This screening covers 10 crystals of space group P-43m. For each crystal, the volume per atom, shear modulus and longitudinal speed of sound were computed at the PET-OMAD-S+D3(BJ) level using UPET 0.3.1.

```
crystal    volume per atom (Å³)  shear modulus (GPa)  longitudinal speed of sound (km/s)
B4AsN3                    7.591               214.69                                11.3
SnC7                      7.856               198.42                                10.1
B4As3N                   11.232               133.74                                 8.3
Al4AsP3                  20.496                39.99                                 7.0
Al4As3P                  21.640                37.05                                 6.0
NaSrIn3P4                26.266                12.81                                 4.2
Cu4BrCl3                 18.604                 8.46                                 4.0
Cd4SeS3                  24.806                14.66                                 4.0
Cu4Br3Cl                 20.191                 9.63                                 3.7
Cd4Se3S                  26.410                13.47                                 3.7
```

Crystals with a higher longitudinal speed of sound tend to have a smaller volume per atom. The trend is not strict. An example against the trend is NaSrIn3P4. Its longitudinal speed of sound of 4.2 km/s exceeds the 3.7 km/s of Cu4Br3Cl. Its volume per atom of 26.266 Å³ is nonetheless larger than that of Cu4Br3Cl, which is 20.191 Å³. Of all crystals listed, Cd4Se3S has the largest volume per atom (26.410 Å³). B4AsN3 has the smallest volume per atom (7.591 Å³).